**Defect formation energy and maximum atomic spin moment across point defects in crystals that contain molybdenum, calculated values**

The defect formation energy and maximum atomic spin moment of 7 point defects in crystals that contain molybdenum are tabulated below. I obtained them from calculations with r2SCAN, carried out in VASP.

| crystal | crystal structure | defect | defect formation energy (eV) | max. spin moment of an atom (μB) |
|---|---|---|---|---|
| MnMoO4 | P2/c | Mo vacancy, cell of 23 atoms | 4.2 | 3.31 |
| MoBiF6 | R-3 | Mo-on-Bi antisite, cell of 32 atoms | 0.0 | 2.62 |
| CoMo15 | Pm-3m | Mo vacancy (site 1 of 4), cell of 31 atoms | 3.1 | 1.82 |
| Na2MoO4 | spinel | Mo vacancy, cell of 27 atoms | 17.2 | 1.26 |
| Li2CuWMoO8 | P1 | Li vacancy (site 2 of 2), cell of 25 atoms | 5.0 | 0.89 |
| Sr2AlMoO6 | Fm-3m | Sr vacancy, cell of 39 atoms | 4.7 | 0.45 |
| WMoO6 | P4cc | Mo vacancy, cell of 31 atoms | 17.4 | 0.32 |

I see a tendency for the maximum atomic spin moment to run against the defect formation energy: where the defect formation energy is higher, the maximum atomic spin moment is mostly smaller. Not every crystal fits. Compared with the Sr vacancy in Sr2AlMoO6, the Mo vacancy in Na2MoO4 has a higher defect formation energy (17.2 eV versus 4.7 eV) but a larger maximum atomic spin moment (1.26 μB versus 0.45 μB). I find the highest defect formation energy for the Mo vacancy in WMoO6, 17.4 eV, and the lowest defect formation energy for the Mo-on-Bi antisite in MoBiF6, 0.0 eV.

All defects here are neutral. Their energies refer to atoms exchanged with the pure elements.